Table of mean nearest-neighbour distance, interlayer binding energy and minimum direct gap for sheets that contain sulfur

GPAW was used to calculate the mean nearest-neighbour distance, interlayer binding energy and minimum direct gap of 6 sheets that contain sulfur with LDA, and the results were entered in the table.

| crystal | form | mean nearest-neighbour distance (Å) | binding energy of the two layers (J/m²) | minimum direct gap (eV) |
|---|---|---|---|---|
| SnS2 | turned 180°, S over S | 2.5494 | 0.0624 | 1.63 |
| In2SeS | parallel, S over Se | 2.5520 | 0.0674 | 1.41 |
| Ga2SeS | turned 180°, S over a hollow | 2.3844 | 0.1384 | 1.77 |
| WS2 | turned 180°, S over a hollow | 2.3840 | 0.1494 | 1.98 |
| ZrS2 | turned 180°, S over a deeper S | 2.5280 | 0.1776 | 1.49 |
| HfSeS | parallel, S over S | 2.5514 | 0.2062 | 1.38 |

A larger mean nearest-neighbour distance mostly went together with a smaller minimum direct gap. An exception was SnS2: its mean nearest-neighbour distance of 2.5494 Å was larger than the 2.5280 Å of ZrS2, yet its minimum direct gap, 1.63 eV, was larger than that of ZrS2, 1.49 eV.